**A table of minimum direct gaps for crystals of space group I-42d**

For 11 crystals of space group I-42d I calculated the minimum direct gaps with mBJ, using VASP 6.6.1. The results are in the table. Keep in mind where the structures come from. They were relaxed earlier with r2SCAN. The mean atomic mass comes straight from the formula. It is not an output of the calculations.

| crystal | minimum direct gap (eV) | mean atomic mass (u) |
|---|---|---|
| GaAgSe2 | 1.5 | 83.88 |
| CuBSe2 | 2.0 | 58.07 |
| ZnBeO2 | 4.6 | 26.60 |
| GaAgTe2 | 1.2 | 108.20 |
| ZnSnSb2 | 0.4 | 106.90 |
| CdGeN2 | 2.1 | 53.26 |
| ZnSnN2 | 1.1 | 53.03 |
| CdSiP2 | 2.1 | 50.61 |
| AlInAs2 | 1.7 | 72.91 |
| BeSiN2 | 5.1 | 16.28 |
| ZnSnO2 | 0.6 | 54.02 |

The mean atomic mass and the minimum direct gap tend to move in opposite directions in this table. A crystal with a higher mean atomic mass will most often have a smaller minimum direct gap. A few may break the pattern. Not every pair follows the trend. For GaAgSe2 the mean atomic mass is 83.88 u and the minimum direct gap is 1.5 eV. For ZnSnO2 they are 54.02 u and 0.6 eV. So GaAgSe2 has the higher mean atomic mass, but its minimum direct gap is larger. Another exception is CuBSe2 compared with ZnSnN2. The mean atomic mass of CuBSe2 is higher (58.07 u vs. 53.03 u). Its minimum direct gap, however, is larger (2.0 eV vs. 1.1 eV). Compare two groups. Group one: the 3 crystals that contain tin, with a mean minimum direct gap of 0.7 eV. Group two: the rest, with 2.5 eV. Which crystal has the largest minimum direct gap? It is BeSiN2, at 5.1 eV. The smallest belongs to ZnSnSb2, at 0.4 eV.